Mean nearest-neighbour distance, density and minimum direct gap of crystals that contain antimony

Using VASP 6.6.1 with r2SCAN+rVV10, we calculated the mean nearest-neighbour distance, density and minimum direct gap for 16 crystals that contain antimony. The table shows what came out.

| crystal | mean nearest-neighbour distance (Å) | density (g/cm³) | minimum direct gap (eV) |
|---|---|---|---|
| ScPdSb (half-Heusler) | 2.741 | 7.15 | 1.27 |
| Sb2Se3 (Pnma) | 2.651 | 5.74 | 1.09 |
| ScPbSbBr2 (P-6m2) | 2.979 | 4.06 | 1.04 |
| Na3Sb (P6_3/mmc) | 3.095 | 2.76 | 1.01 |
| InGeSbTe4 (R3m) | 2.948 | 6.39 | 0.80 |
| AlGaSbAs (Pmm2) | 2.523 | 4.73 | 0.65 |
| Sb2S3 (P-3m1) | 2.705 | 4.58 | 0.61 |
| Ga3Sb2P (Imm2) | 2.456 | 5.27 | 0.53 |
| GaAlSb2 (P3m1) | 2.656 | 4.88 | 0.51 |
| ScSbTe2S (R3m) | 2.830 | 5.45 | 0.51 |
| AlGaIn2Sb4 (P-42m) | 2.709 | 5.32 | 0.48 |
| Ga3SbAs2 (I-4m2) | 2.494 | 5.44 | 0.47 |
| GeBiSbTe4 (Cm) | 2.978 | 6.68 | 0.39 |
| GeSb4Te7 (P-3m1) | 3.010 | 6.33 | 0.36 |
| ScGeSbSe4 (R3m) | 2.687 | 5.25 | 0.33 |
| GeSb2S4 (R3m) | 2.640 | 4.53 | 0.24 |

ScPdSb has the highest density here, 7.15 g/cm³, while Na3Sb has the lowest density, 2.76 g/cm³. Knowing the mean nearest-neighbour distance of a crystal here tells us little about its density. If we split the table, the 4 crystals that contain tellurium come to a mean density of 6.21 g/cm³, compared with 4.98 g/cm³ for the others.